Calculated formation energy and volume per atom for crystals that contain neodymium

Below you'll find formation energy and volume per atom for 14 crystals that contain neodymium. These are calculated values (PBE, run in VASP). The mean atomic mass doesn't come out of the calculations at all. It is fixed by the formula.

| crystal | structure | mean atomic mass (u) | formation energy (eV/atom) | volume per atom (Å³) |
|---|---|---|---|---|
| Nd3Mn3Sb4 | Fdd2 | 108.5 | -0.438 | 24.8 |
| NdMn6Pb6 | Immm | 132.1 | 0.225 | 21.5 |
| Nd4Co3Ge8 | Pmm2 | 89.0 | -0.656 | 19.7 |
| NdNiGe3 | Cmmm | 84.2 | -0.599 | 19.1 |
| Nd4Mn2Ga16Co | P4/mmm | 80.9 | -0.430 | 19.0 |
| NdCoPdGe2 | P4/nmm | 91.0 | -0.661 | 18.1 |
| NdGa3Co | Pm-3m | 82.5 | -0.452 | 17.9 |
| NdMg12Fe12Ag4 | R3m | 53.0 | 0.204 | 16.6 |
| NdV8Pd4 | I4/mmm | 75.2 | -0.054 | 15.8 |
| Nd2Co2Os3C4 | Pbam | 93.2 | 0.497 | 15.1 |
| NdSmMn2Ni8 | Pmmm | 72.8 | -0.224 | 14.4 |
| PrNdCo10 | Pmmm | 72.9 | -0.024 | 14.3 |
| Nd3Ni13C2 | P6/mmm | 67.8 | -0.229 | 13.1 |
| NdMnB4 | Pbam | 40.4 | -0.507 | 10.2 |

Comparing the volume per atom with the formation energy across the table, there is no clear pattern. For the 3 crystals that contain germanium, the mean formation energy is -0.639 eV/atom. For all the others it is -0.130 eV/atom. Nd2Co2Os3C4 has the highest formation energy in the table (0.497 eV/atom), and NdCoPdGe2 has the lowest formation energy (-0.661 eV/atom).